The table below lists the longitudinal speed of sound, bulk modulus, transverse speed of sound and Poisson's ratio of 21 crystals that contain tin, all calculated with PET-OMat-S in UPET.

| crystal | structure | longitudinal speed of sound (km/s) | bulk modulus (GPa) | transverse speed of sound (km/s) | Poisson's ratio |
|---|---|---|---|---|---|
| K2WSnO6 | P4/mmm | 6.6 | 135.70 | 4.0 | 0.2235 |
| Si2Ge3Sn3 | Fmm2 | 4.5 | 50.89 | 2.7 | 0.2270 |
| Sn5Te4S | I4/mmm | 3.3 | 36.29 | 1.9 | 0.2532 |
| Mg3Si2Ge2SnN8 | P1 | 7.5 | 138.86 | 4.3 | 0.2629 |
| Mg3ZnGe2Sn2N8 | P1 | 6.8 | 131.70 | 3.8 | 0.2634 |
| Hf2NiPtSn2 | R3m | 4.4 | 131.23 | 2.5 | 0.2734 |
| Co2Sn3Pb | Fmm2 | 3.8 | 85.20 | 2.1 | 0.2767 |
| TiMnCo4Sn2 | P4/nmm | 5.6 | 159.12 | 3.1 | 0.2805 |
| La2Zn6Sn3 | P-62m | 3.8 | 60.62 | 2.0 | 0.2944 |
| Cr3Mo3Sn2 | R32 | 5.0 | 145.78 | 2.7 | 0.3029 |
| CsLaSn2S6 | P4/mmm | 4.3 | 53.86 | 2.3 | 0.3125 |
| NiSnTe2 | R-3m | 3.5 | 59.33 | 1.8 | 0.3299 |
| CuAuSn2 | Imm2 | 3.4 | 75.30 | 1.7 | 0.3362 |
| VCoSn | half-Heusler | 5.1 | 138.06 | 2.4 | 0.3513 |
| CdCuAgSnSe4 | I-4 | 3.6 | 48.52 | 1.7 | 0.3521 |
| SnS2 | Pa-3 | 4.6 | 71.12 | 2.2 | 0.3607 |
| InCuSn | half-Heusler | 3.4 | 62.53 | 1.6 | 0.3631 |
| AgAuSn2 | P-3m1 | 3.0 | 63.37 | 1.2 | 0.3974 |
| CuAgSnBi | Pmm2 | 2.9 | 60.36 | 1.2 | 0.4024 |
| Mn2ReSn | Heusler | 4.8 | 225.99 | 1.8 | 0.4161 |
| AgPd3Sn | R3m | 3.4 | 100.35 | 1.1 | 0.4403 |

Crystals with a higher longitudinal speed of sound tend to have a higher bulk modulus as well. Compared with CuAuSn2, Si2Ge3Sn3 has a higher longitudinal speed of sound (4.5 km/s vs. 3.4 km/s) and still a lower bulk modulus (50.89 GPa vs. 75.30 GPa), contrary to the trend. Another exception concerns CsLaSn2S6 and AgPd3Sn: CsLaSn2S6 has the higher longitudinal speed of sound of the two (4.3 km/s versus 3.4 km/s), yet its bulk modulus (53.86 GPa) is lower than that of AgPd3Sn (100.35 GPa).

It should be kept in mind that such calculations do not tell whether every one of these crystals can be made. Several exist only on paper.